**Calculated band gaps of crystals of space group R3m**

This table covers 6 crystals of space group R3m. Their band gaps were obtained from calculations with PBEsol+D3(BJ) in SIESTA. The geometries used here come from an earlier relaxation with r2SCAN. The column for mean atomic mass reflects only the formula of each crystal, not any calculated property.

| crystal | band gap (eV) | mean atomic mass (u) |
|---|---|---|
| ZnSiO3 | 2.248 | 28.3 |
| Si7GeC8 | 1.274 | 22.8 |
| In5Sb2AsP2 | 0.000 | 95.4 |
| Cd4HgS5 | 0.638 | 81.1 |
| InCdSbS | 0.000 | 95.3 |
| KIO3 | 2.408 | 42.8 |

Where the band gap is larger, the mean atomic mass is usually lower. KIO3 has a larger band gap than Si7GeC8 (2.408 eV against 1.274 eV), yet its mean atomic mass is higher, at 42.8 u against 22.8 u.